### Crystals with the Heusler structure: lattice parameter a and product of resistivity and mean free path

This table collects the calculated lattice parameter a and product of resistivity and mean free path of 9 crystals with the Heusler structure. All values come from PBE calculations carried out in GPAW.

| crystal | a (Å) | resistivity × mean free path (×10⁻¹⁶ Ω m²) |
|---|---|---|
| Li2AgSn | 6.54 | 10.436 |
| NaLi2Pb | 7.03 | 14.542 |
| Ru2SiAs | 6.03 | 9.008 |
| NbWMo2 | 6.39 | 7.257 |
| Li2MgPb | 6.82 | 17.559 |
| YZn2Cu | 6.53 | 14.733 |
| Y2CuAu | 7.10 | 15.185 |
| LuInCu2 | 6.57 | 13.842 |
| LiAg2Ge | 6.43 | 12.554 |

The largest lattice parameter a in the table belongs to Y2CuAu, at 7.10 Å, and the smallest to Ru2SiAs, at 6.03 Å. The lattice parameters a and products of resistivity and mean free path broadly rise together: crystals with a larger lattice parameter a mostly show a larger product of resistivity and mean free path.

LuInCu2 is an exception: its lattice parameter a is larger than that of YZn2Cu (6.57 Å against 6.53 Å), yet its product of resistivity and mean free path is smaller (13.842 ×10⁻¹⁶ Ω m² against 14.733 ×10⁻¹⁶ Ω m²). The lattice parameter a of NbWMo2, 6.39 Å, is close to that of LiAg2Ge, 6.43 Å. Their products of resistivity and mean free path, however, are 7.257 ×10⁻¹⁶ Ω m² and 12.554 ×10⁻¹⁶ Ω m².